### Crystals of four elements: volume per atom and density

This data set holds 8 crystals of four elements with their volume per atom and density, all calculated with PBEsol using Quantum ESPRESSO 7.5.

```
crystal     structure  volume per atom (Å³)  density (g/cm³)
Sr2H2BrCl        P4mm                19.867              4.1
Ga5InAs3P3         Pm                22.194              4.9
Mg6As2PBr3        R32                25.211              3.1
FeCo3Ni3Pd       P4mm                11.092              9.6
Zr3Nb3CN5          Cm                11.187              7.8
ZrHfTi4N6          Pm                10.140              7.4
HfTlIrRu        F-43m                16.750             16.8
AlGa2AsN2      C222_1                14.268              5.2
```

A higher density tended to go with a smaller volume per atom in this table. Not every pair followed it. HfTlIrRu had a higher density than ZrHfTi4N6 (16.8 g/cm³ against 7.4 g/cm³), but a volume per atom of 16.750 Å³, which was larger than the 10.140 Å³ of ZrHfTi4N6. The higher density of HfTlIrRu comes entirely from the mass of its atoms. Its mean atomic mass is 169 u, compared with 45 u for ZrHfTi4N6, and this more than makes up for its larger volume per atom. Some of the crystals listed here exist only on paper. The calculations did not establish whether each of them can be made.